This table holds calculated mean nearest-neighbour distance, Young's modulus and transverse speed of sound for 10 crystals of space group P3m1. The calculations used PBE and were run in CP2K 2026.2. I did not calculate the mean atomic mass. It comes directly from the chemical formula.

```
crystal	mean nearest-neighbour distance (Å)	Young's modulus (GPa)	mean atomic mass (u)	transverse speed of sound (km/s)
Al2GaP2N	2.15	129.86	33.27	4.0
Si5Ge	2.37	150.48	35.51	4.7
GaAlP2	2.39	120.47	39.66	3.9
SiSnC2	1.99	281.30	42.70	4.7
Al3As2P	2.43	107.71	43.63	3.7
YScInN3	2.33	240.76	48.45	3.9
Ga2AsP	2.42	108.00	61.34	3.1
In2BAs3	2.39	65.08	77.54	2.2
GaAlSb2	2.70	69.88	85.06	2.5
In4Sb2AsP	2.72	53.81	101.09	2.0
```

The Young's modulus is highest for SiSnC2 (281.30 GPa) and lowest for In4Sb2AsP (53.81 GPa). Where the Young's modulus is higher, the transverse speed of sound is mostly higher too. Against this trend, YScInN3 has a transverse speed of sound of 3.9 km/s, which is lower than the 4.0 km/s of Al2GaP2N, although its Young's modulus of 240.76 GPa is higher than the 129.86 GPa of Al2GaP2N.